## Distance to the site's neighbours, substitution energy and change in volume per atom for a set of point defects in crystals that contain tin

For 6 point defects in crystals that contain tin, the distance to the site's neighbours, substitution energy and change in volume per atom given here were calculated with r2SCAN, using VASP 6.6.1.

```
crystal    crystal structure                      defect  mean distance to neighbours (Å)  substitution energy (eV)  change in volume (%)
TiSn3SeS7                 Cm  Al-doped, cell of 24 atoms                            2.442                      −0.8                 −2.80
HfSnS4                  Imma  Al-doped, cell of 24 atoms                            2.445                       3.2                 −2.39
ZrAg5Sn2                Pmm2  Cd-doped, cell of 32 atoms                            2.985                       0.2                 −1.07
ZrHfSn                 P-62m  Nb-doped, cell of 27 atoms                            2.818                       0.4                 −0.60
SnPb3S4               P4/mmm  Tl-doped, cell of 32 atoms                            3.123                       0.0                  0.16
Li2AgSn                F-43m  Mg-doped, cell of 32 atoms                            2.918                      −0.1                  1.33
```

Of all entries, the substitution energy is highest for Al-doped HfSnS4 and lowest for Al-doped TiSn3SeS7, the values being 3.2 eV and −0.8 eV respectively. The substitution energy does not appear to follow the change in volume per atom in any systematic way for the crystals listed here.

Only neutral defects are treated, and the energies assume that atoms are exchanged with the pure elements.